Computed density of states near the Fermi level and mean nearest-neighbour distance for a set of crystals of four elements

For 9 crystals of four elements, the table reports density of states near the Fermi level and mean nearest-neighbour distance as obtained from calculations with PBE+D3(BJ). These calculations were carried out in GPAW. The mean atomic mass requires no calculation beyond the formula of each crystal.

| crystal | DOS within 0.2 eV of the Fermi level (states/eV per atom) | mean nearest-neighbour distance (Å) | mean atomic mass (u) |
|---|---|---|---|
| TaSn2Te3Se3 (P3m1) | 0.6 | 2.77 | 115 |
| GaSbTeSe2 (Pm) | 0.3 | 2.74 | 95 |
| GaCuSb2Se5 (P3m1) | 0.2 | 2.69 | 86 |
| LiGaSb2Se5 (P3m1) | 0.2 | 2.69 | 79 |
| Zr2TeSe2S (P3m1) | 0.4 | 2.68 | 83 |
| TiSnSe2S2 (P3m1) | 0.5 | 2.55 | 65 |
| TaPtAs2Cl2 (Pm) | 0.3 | 2.49 | 99 |
| TiMo2Se3S3 (P3m1) | 0.2 | 2.45 | 64 |
| TiAl2PbO6 (P-3m1) | 0.4 | 1.92 | 41 |

Across the table, the mean nearest-neighbour distance is largest for TaSn2Te3Se3 and smallest for TiAl2PbO6. The two values are 2.77 Å and 1.92 Å. Crystals with a larger mean nearest-neighbour distance tend to have a higher mean atomic mass. LiGaSb2Se5 runs against this tendency when compared with TaPtAs2Cl2. Its mean nearest-neighbour distance is larger, with 2.69 Å as opposed to 2.49 Å. Its mean atomic mass, however, is lower, with 79 u as opposed to 99 u.

The calculations do not establish that all of these crystals can be made. Several exist only as theoretical structures.